### Table of maximum gap near the Fermi level, substitution energy and maximum atomic spin moment for point defects in crystals that contain caesium

This table covers 13 point defects in crystals that contain caesium. For each crystal it gives the maximum gap near the Fermi level, substitution energy and maximum atomic spin moment. The values come from calculations with PBEsol, run in VASP 6.6.1.

```
crystal      crystal structure                                                               defect  max. gap near the Fermi level (eV)  substitution energy (eV)  max. spin moment of an atom (μB)
Cs2Mg2I3Br3              P-6m2                                           Ag-doped, cell of 30 atoms                               3.133                     3.623                             0.175
Cs2PtIBr3                 Amm2                                           Se-doped, cell of 28 atoms                               0.969                     1.597                             0.349
CsCl                 rock salt                                           Se-doped, cell of 32 atoms                               3.500                     3.419                             0.486
CsBrF4                    Immm                                           Se-doped, cell of 24 atoms                               1.407                    -1.357                             0.461
Cs2TiCl6                 Fm-3m                                            S-doped, cell of 36 atoms                               1.391                     2.923                             0.447
Cs2LiInCl4                P4mm                                            S-doped, cell of 32 atoms                               2.660                     3.453                             0.457
Cs2ReCl6                 Fm-3m                                           Ga-doped, cell of 36 atoms                               0.773                    -1.358                             2.011
CsAuTe                    Pmma  Sb-doped, −2.4% biaxial strain in the (001) plane, cell of 24 atoms                               0.683                     1.450                             0.216
CsI                  rock salt                                           Se-doped, cell of 32 atoms                               3.212                     2.773                             0.481
CsGeBr3                    R3m                                           Al-doped, cell of 35 atoms                               1.244                    -0.433                             0.112
Cs2IBr                  I4/mmm   S-doped, −0.8% biaxial strain in the (001) plane, cell of 32 atoms                               3.342                     3.240                             0.467
Cs2YAgCl6                Fm-3m                                           Se-doped, cell of 30 atoms                               2.970                     2.869                             0.430
CsCdBr3               P6_3/mmc                                           Ag-doped, cell of 30 atoms                               2.194                     2.027                             0.272
```

Crystals with a higher substitution energy mostly have a larger maximum gap near the Fermi level as well. Compare Se-doped Cs2PtIBr3 with Se-doped CsBrF4. The substitution energy is higher for Se-doped Cs2PtIBr3 (1.597 eV against -1.357 eV). The maximum gap near the Fermi level is smaller for Se-doped Cs2PtIBr3 (0.969 eV against 1.407 eV). This runs against the tendency. The tendency also fails for S-doped Cs2LiInCl4 and Se-doped CsI. Here S-doped Cs2LiInCl4 has a higher substitution energy (3.453 eV versus 2.773 eV). Its maximum gap near the Fermi level, however, is smaller (2.660 eV versus 3.212 eV). The highest substitution energy belongs to Ag-doped Cs2Mg2I3Br3. The lowest substitution energy belongs to Ga-doped Cs2ReCl6. S-doped Cs2TiCl6 has a substitution energy of 2.923 eV, close to the 2.869 eV of Se-doped Cs2YAgCl6. Its maximum gap near the Fermi level of 1.391 eV is clearly apart from the 2.970 eV of Se-doped Cs2YAgCl6.

Every defect is neutral. The pure elements serve as the source and sink of the exchanged atoms.